## Refractive index and band gap for a set of crystals with the rock-salt structure

We calculated refractive index and band gap for 13 crystals with the rock-salt structure with PBE+D3. Quantum ESPRESSO 7.5 was used for all runs. The results are listed below.

\begin{tabular}{lrr}
\hline
crystal & long-wavelength refractive index & band gap (eV) \\
\hline
CaTe & 2.599 & 1.4 \\
CaSe & 2.386 & 2.0 \\
MgS & 2.329 & 2.8 \\
SrSe & 2.287 & 2.2 \\
CaS & 2.244 & 2.3 \\
SrS & 2.162 & 2.5 \\
LiI & 2.061 & 4.4 \\
LiBr & 1.868 & 5.1 \\
NaH & 1.772 & 3.9 \\
LiCl & 1.732 & 6.5 \\
KH & 1.654 & 3.4 \\
NaCl & 1.582 & 5.1 \\
LiF & 1.435 & 9.3 \\
\hline
\end{tabular}

In most cases, the crystal with the larger band gap has the lower refractive index. An exception: LiBr has a larger band gap than KH (5.1 eV against 3.4 eV), yet its refractive index of 1.868 is higher than the 1.654 of KH. MgS is another exception. It has the larger band gap (2.8 eV against 2.3 eV for CaS), but its refractive index is higher: 2.329 against 2.244. Consider CaS 2.244, CaSe 2.386, CaTe 2.599. Only one element differs, moving down a group, and the refractive index rises throughout.